The following table gives the maximum zone-centre phonon frequency without LO shift, elastic constant C44 and Drude plasma energy for 10 crystals with the rock-salt structure. These values come from r2SCAN calculations carried out in the unnamed code.

| crystal | max. phonon at Γ, no LO shift (cm⁻¹) | C44 (GPa) | Drude plasma energy (eV) |
|---|---|---|---|
| TaC | 538.71 | 193.04 | 8.44 |
| TiC | 510.52 | 190.81 | 3.83 |
| HfC | 419.64 | 189.22 | 3.67 |
| NbC | 512.48 | 177.27 | 7.68 |
| ScAs | 234.39 | 49.78 | 2.59 |
| YAs | 176.39 | 45.33 | 1.75 |
| YSb | 158.54 | 28.73 | 2.11 |
| LaS | 258.35 | 24.97 | 5.82 |
| LaSe | 180.13 | 17.99 | 5.48 |
| YSe | 206.71 | 16.58 | 6.47 |

The highest maximum zone-centre phonon frequency without LO shift in the set belongs to TaC, at 538.71 cm⁻¹, while YSb has the lowest maximum zone-centre phonon frequency without LO shift, at 158.54 cm⁻¹. The elastic constant C44 mostly increases together with the maximum zone-centre phonon frequency without LO shift. YSe departs from this trend. Its maximum zone-centre phonon frequency without LO shift is higher than that of YSb (206.71 cm⁻¹ against 158.54 cm⁻¹), yet its elastic constant C44 is lower (16.58 GPa against 28.73 GPa). The mean maximum zone-centre phonon frequency without LO shift is 495.34 cm⁻¹ among the 4 crystals that contain carbon and 202.42 cm⁻¹ among the rest.